## Calculated work function, surface energy, band gap and mean nearest-neighbour distance of films that contain arsenic

Below are PBE values of work function, surface energy, band gap and mean nearest-neighbour distance for 15 films that contain arsenic, all calculated with VASP.

```
crystal          crystal structure    film  work function (eV)  surface energy (J/m²)  band gap (eV)  mean nearest-neighbour distance (Å)
NiAs(11-20)              NiAs type   3.6 Å                4.62                    0.5           0.00                               2.3299
TiAlAs(010)                   Fdd2   4.4 Å                3.93                    1.3           0.00                               2.5735
Cu2As(100)                  P4/nmm   9.6 Å                4.77                    0.7           0.00                               2.4450
CoAgAs2(11-20)               P-3m1   3.8 Å                4.62                    0.5           0.00                               2.3745
CoAuAs2S2(100)                P2_1  11.8 Å                4.87                    0.4           0.00                               2.3412
CoPdAs(001)                   Pnma  10.4 Å                4.64                    1.3           0.00                               2.3900
CoNiAs2(001)                  Pnnm   5.4 Å                4.86                    1.2           0.00                               2.3133
Na2PdAs2(100)                 Cmcm   9.0 Å                3.53                    0.4           0.00                               2.6916
AlInSbAs(11-20)                R3m   5.9 Å                4.19                    0.4           0.00                               2.6868
LiFeAs(100)                 P4/nmm   5.7 Å                4.00                    1.1           0.00                               2.4170
TaNbAsP(11-20)                P3m1  10.1 Å                4.12                    2.2           0.00                               2.5212
CaNi2As2(100)               I4/mmm   4.1 Å                4.71                    0.8           0.00                               2.3945
TiAs(11-20)               P6_3/mmc   5.5 Å                4.33                    1.4           0.00                               2.4672
K2CuAs(010)                   Cmcm  11.4 Å                2.68                    0.6           0.00                               2.7965
BaNi2As2(100)               I4/mmm   8.3 Å                3.69                    0.6           0.00                               2.5290
```

TaNbAsP(11-20) and BaNi2As2(100) nearly match in mean nearest-neighbour distance (2.5212 Å, 2.5290 Å) but not in surface energy (2.2 J/m², 0.6 J/m²). Knowing the mean nearest-neighbour distance of a crystal here says little about its surface energy.